# Values of mean nearest-neighbour distance and density in crystals of space group Imm2

The following table gives calculated mean nearest-neighbour distance and density for 20 crystals of space group Imm2. The calculations used SevenNet-0 as implemented in SevenNet 0.13.0. The mean atomic mass is not a calculated result but follows directly from the chemical formula.

| crystal | mean atomic mass (u) | mean nearest-neighbour distance (Å) | density (g/cm³) |
|---|---|---|---|
| Ti4WCN4 | 44.33 | 2.12 | 7.517 |
| Si4Ge5Sn | 59.42 | 2.44 | 4.254 |
| NaNO2 | 17.25 | 1.58 | 2.070 |
| GaInCu2O4 | 46.95 | 1.92 | 6.074 |
| TaNbN2 | 75.47 | 2.23 | 11.357 |
| TiTaMo2 | 105.18 | 2.75 | 10.574 |
| CsRbSiI5Br | 106.76 | 2.95 | 4.197 |
| Al2In3Sb5 | 100.72 | 2.76 | 4.928 |
| Mg3Te2Se | 67.85 | 2.67 | 3.567 |
| Hf2Ti2NbN5 | 61.57 | 2.19 | 9.449 |
| Cu2SiTe3 | 89.66 | 2.56 | 5.618 |
| ZrTiPb2O6 | 64.95 | 2.05 | 7.685 |
| NbAlO4 | 30.65 | 1.84 | 2.953 |
| ZrHfCr2W2 | 123.56 | 2.74 | 12.131 |
| ZrSi4Ge5 | 56.67 | 2.43 | 4.080 |
| SrCaTi2O6 | 31.94 | 2.03 | 4.445 |
| SrZrAl2O6 | 32.88 | 1.97 | 5.152 |
| ZrHf6MoN4 | 109.51 | 2.20 | 11.929 |
| W3MoSi7Ge | 76.39 | 2.61 | 9.123 |
| ZrTiCrN3 | 38.85 | 2.09 | 6.193 |

The mean nearest-neighbour distance and the mean atomic mass tend to rise together in this table. Take Mg3Te2Se and ZrHf6MoN4. The mean nearest-neighbour distance of Mg3Te2Se is larger, 2.67 Å against 2.20 Å, but its mean atomic mass, 67.85 u, is lower than that of ZrHf6MoN4, 109.51 u. The mean nearest-neighbour distance ranges from 1.58 Å for NaNO2 to 2.95 Å for CsRbSiI5Br. Although their mean nearest-neighbour distance is almost equal (2.19 Å for Hf2Ti2NbN5, 2.20 Å for ZrHf6MoN4), the two crystals differ markedly in mean atomic mass, with 61.57 u and 109.51 u.